Using r2SCAN+rVV10 in the unnamed plane-wave code, we calculated the density of states near the Fermi level, volume per atom and Fermi velocity of 18 crystals of space group R-3m, and the results are listed below. The mean atomic mass is not a calculated result. It follows directly from the formula.

| crystal | DOS within 0.2 eV of the Fermi level (states/eV per atom) | volume per atom (Å³) | mean atomic mass (u) | mean Fermi velocity (×10⁵ m/s) |
|---|---|---|---|---|
| Hf2GaC | 0.3 | 16.0 | 110 | 6.72 |
| CuMo | 0.7 | 13.7 | 80 | 6.10 |
| AgMo | 0.7 | 16.0 | 102 | 6.31 |
| Cu | 0.3 | 11.3 | 64 | 10.56 |
| AlNi | 0.4 | 12.1 | 43 | 6.63 |
| MoGeO2 | 0.3 | 11.6 | 50 | 6.64 |
| Ti2GaC | 0.3 | 13.5 | 44 | 4.73 |
| V2GaC | 0.6 | 11.8 | 46 | 3.31 |
| Cd2TeSe | 0.2 | 25.1 | 108 | 4.32 |
| NiMo | 1.2 | 13.1 | 77 | 4.42 |
| Nb2GaC | 0.4 | 14.5 | 67 | 5.09 |
| IrMo | 0.7 | 14.7 | 144 | 6.67 |
| NiAgO2 | 0.4 | 11.2 | 50 | 2.59 |
| Ti2CN | 0.3 | 9.7 | 30 | 6.28 |
| PdRuO2 | 0.8 | 11.3 | 60 | 3.10 |
| AlMo | 0.6 | 15.4 | 61 | 6.15 |
| Ta2BP | 0.4 | 14.0 | 101 | 4.75 |
| Pd | 2.2 | 14.8 | 106 | 2.41 |

The table spans volume per atom values from 9.7 Å³ for Ti2CN up to 25.1 Å³ for Cd2TeSe. On the whole, mean atomic mass and volume per atom go together here: where the mean atomic mass is higher, the volume per atom is usually larger too. Exceptions exist. For Cu, the mean atomic mass is 64 u and the volume per atom 11.3 Å³, for Ti2GaC they are 44 u and 13.5 Å³, so the mean atomic mass of Cu is higher while its volume per atom is smaller. CuMo also breaks the pattern relative to AlMo. With 80 u, its mean atomic mass is higher than the 61 u of AlMo, while its volume per atom is smaller, at 13.7 Å³ compared with 15.4 Å³. Splitting the table, the 3 entries that contain oxygen come out at a mean volume per atom of 11.4 Å³, compared with 14.4 Å³ for the remainder.